This section collects volume per atom and density for 19 crystals of two elements. The values are results of r2SCAN+D4 calculations carried out with the unnamed code. Unlike the other columns, the mean atomic mass is taken from the formula and not from the calculations.

| crystal | structure | volume per atom (Å³) | density (g/cm³) | mean atomic mass (u) |
|---|---|---|---|---|
| Rh2Ge | Pnma | 13.77 | 11.2 | 92.8 |
| NiGe | Pnma | 13.17 | 8.3 | 65.7 |
| PbS | WC type | 26.57 | 7.5 | 119.6 |
| ZrGe | Pnma | 18.69 | 7.3 | 81.9 |
| In3As | Cu3Au type | 24.26 | 7.2 | 104.8 |
| CdTe | rock salt | 27.77 | 7.2 | 120.0 |
| SnO | P4/nmm | 17.36 | 6.4 | 67.4 |
| ZrB2 | P6/mmm | 10.20 | 6.1 | 37.6 |
| CdS | rock salt | 20.05 | 6.0 | 72.2 |
| Zr3S2 | R32 | 20.10 | 5.6 | 67.6 |
| CuF2 | rutile | 11.06 | 5.1 | 33.8 |
| TiB2 | P6/mmm | 8.42 | 4.6 | 23.2 |
| SiO2 | rutile | 7.74 | 4.3 | 20.0 |
| SrO | P6_3/mmc | 20.19 | 4.3 | 51.8 |
| MgO | WC type | 9.58 | 3.5 | 20.2 |
| RbBr | rock salt | 40.99 | 3.4 | 82.7 |
| ScAl3 | Cu3Au type | 16.86 | 3.1 | 31.5 |
| KF | rock salt | 18.67 | 2.6 | 29.0 |
| Be2C | antifluorite | 6.67 | 2.5 | 10.0 |

- At the upper end of the density column stands Rh2Ge with 11.2 g/cm³. At the lower end stands Be2C with 2.5 g/cm³.
- There is a general tendency for the mean atomic mass to be higher in crystals whose density is higher.
- Not every pair follows the rule. For ZrB2 the density is 6.1 g/cm³ and for RbBr it is 3.4 g/cm³, yet the mean atomic mass of ZrB2 (37.6 u) is lower than that of RbBr (82.7 u).
- Although the atoms of RbBr are heavier than those of ZrB2, RbBr is the less dense of the two. This follows from the volume per atom, which is 40.99 Å³ for RbBr and 10.20 Å³ for ZrB2. Since density is mean atomic mass over volume per atom, the larger volume outweighs the heavier atoms.
- The same kind of deviation is seen between NiGe and In3As. The density of NiGe is higher than that of In3As (8.3 g/cm³ and 7.2 g/cm³), and yet the mean atomic mass of NiGe is lower, at 65.7 u against 104.8 u.
- The lower density of In3As comes entirely from the room its atoms occupy. Its volume per atom is 24.26 Å³, whereas that of NiGe is 13.17 Å³, and this more than offsets the heavier atoms of In3As, because density is mean atomic mass divided by volume per atom.
- Among the entries, 3 contain germanium. Their mean density is 8.9 g/cm³, compared with 5.0 g/cm³ for the rest.